**Minimum direct gaps computed for crystals that contain aluminium**

This table contains calculated values of the minimum direct gaps for 11 crystals that contain aluminium. The calculations were made with PBE in FLEUR. The calculations were based on structures previously relaxed with PBEsol. Values of the mean atomic mass derive from the formula rather than from the calculations.

```json
[
  {"crystal": "Al2O3 (R-3)", "mean atomic mass (u)": 20.4, "minimum direct gap (eV)": 5.8},
  {"crystal": "AlN (wurtzite)", "mean atomic mass (u)": 20.5, "minimum direct gap (eV)": 4.2},
  {"crystal": "LuScAl2O6 (R3)", "mean atomic mass (u)": 37.0, "minimum direct gap (eV)": 4.9},
  {"crystal": "LaAlO3 (Imma)", "mean atomic mass (u)": 42.8, "minimum direct gap (eV)": 3.9},
  {"crystal": "Al2InP3 (P3m1)", "mean atomic mass (u)": 43.6, "minimum direct gap (eV)": 1.9},
  {"crystal": "La2ScAlO6 (R-3)", "mean atomic mass (u)": 44.6, "minimum direct gap (eV)": 4.4},
  {"crystal": "Al5InAg6O12 (P-31m)", "mean atomic mass (u)": 45.4, "minimum direct gap (eV)": 1.4},
  {"crystal": "TaAlN2O (C2/m)", "mean atomic mass (u)": 50.4, "minimum direct gap (eV)": 1.5},
  {"crystal": "Al3InAs4 (P-43m)", "mean atomic mass (u)": 61.9, "minimum direct gap (eV)": 1.4},
  {"crystal": "AlInSbAs (Pmm2)", "mean atomic mass (u)": 84.6, "minimum direct gap (eV)": 0.2},
  {"crystal": "AlCuTe2 (R-3m)", "mean atomic mass (u)": 86.4, "minimum direct gap (eV)": 1.0}
]
```

The minimum direct gap mostly decreases as the mean atomic mass increases. La2ScAlO6 does not follow this tendency. Compared with LaAlO3, it has the higher mean atomic mass (44.6 u against 42.8 u), but the larger minimum direct gap (4.4 eV against 3.9 eV).